We calculated the elastic constant C44, volume per atom and minimum optical phonon frequency of 9 crystals of space group Pm-3m with PBE, using the unnamed plane-wave code, and list them in the table.

```
crystal  C44 (GPa)  volume per atom (Å³)  min. optical phonon at Γ (cm⁻¹)
NbV3C4         183                 9.656                            206.0
GaFe3C          68                10.632                            152.4
Ti3InN4        138                10.516                            127.0
Hf3InN4         85                12.242                            117.3
Sc3InB          51                20.611                            114.7
Ni3HgC          46                11.679                            114.0
HgPd3C          15                14.782                             88.8
La4Se3S         19                27.735                             66.9
Lu3InS4         14                20.889                             41.8
```

The volume per atom and the minimum optical phonon frequency largely run against each other: a larger volume per atom usually comes with a lower minimum optical phonon frequency. Not every pair fits, however. Compared with Ti3InN4, GaFe3C has the larger volume per atom, 10.632 Å³ against 10.516 Å³, and still its minimum optical phonon frequency of 152.4 cm⁻¹ is higher than the 127.0 cm⁻¹ of Ti3InN4. At 27.735 Å³, the volume per atom of La4Se3S is the largest in the table. At the other end stands NbV3C4, whose volume per atom of 9.656 Å³ is the smallest.